# Crystals of space group I4/mcm that contain oxygen: band gaps

This table gives calculated values of the band gaps for 7 crystals of space group I4/mcm that contain oxygen. The calculations were carried out with PBE in FLEUR. The column for mean atomic mass comes from the chemical formula alone and not from the calculations.

| crystal | mean atomic mass (u) | band gap (eV) |
|---|---|---|
| SrHfO3 | 63 | 4.108 |
| LuAlO3 | 50 | 4.055 |
| SrZrO3 | 45 | 3.646 |
| BaZrO3 | 55 | 3.224 |
| SrTiO3 | 37 | 1.903 |
| PbTiO3 | 61 | 1.602 |
| SrSnO3 | 51 | 1.559 |

In this set, SrHfO3 stands at the top in band gap, with 4.108 eV, and SrSnO3 at the bottom, with 1.559 eV. In this table, the band gap and the mean atomic mass show no clear relation to each other. Little separates SrHfO3 and LuAlO3 in band gap (4.108 eV and 4.055 eV), but their mean atomic mass clearly differs, at 63 u and 50 u respectively. In the series SrTiO3 1.903 eV, SrZrO3 3.646 eV, SrHfO3 4.108 eV, only one element changes, moving down a group of the periodic table, and the band gap rises at each step.